# Calculated band gaps for crystals that contain selenium

Listed here are 9 crystals that contain selenium with their band gaps. These are calculated values, obtained with SCAN in VASP, not measurements. Before these calculations, the structures had been relaxed with another method, r2SCAN. Unlike the other columns, the mean atomic mass was not calculated but simply taken from the formula.

| crystal | structure | mean atomic mass (u) | band gap (eV) |
|---|---|---|---|
| Al2Se3 | Cc | 58.2 | 2.485 |
| Zn4BeSe5 | I-4 | 66.5 | 2.265 |
| Cd3SeS2 | Imm2 | 80.1 | 1.203 |
| AlGaAg2Se4 | I-4 | 78.5 | 1.172 |
| Cd2TeSe | P3m1 | 107.8 | 0.500 |
| CdHgTeSe | I-4m2 | 129.9 | 0.000 |
| Zn4Hg2TeSe5 | P3m1 | 98.8 | 0.000 |
| Cd2TeSe | R-3m | 107.8 | 0.000 |
| Ga2GeTe2Se2 | I-4m2 | 89.3 | 0.000 |

The mean atomic mass and the band gap tend to run in opposite directions here. Where the mean atomic mass is higher, the band gap is mostly smaller. Cd2TeSe (P3m1) and Ga2GeTe2Se2 show an exception. The mean atomic mass is higher for Cd2TeSe (P3m1) (107.8 u, against 89.3 u for Ga2GeTe2Se2), yet the band gap of Cd2TeSe (P3m1) is larger: 0.500 eV against 0.000 eV. For the 5 crystals that contain tellurium, the mean band gap comes to 0.100 eV. The remaining crystals give a mean of 1.781 eV.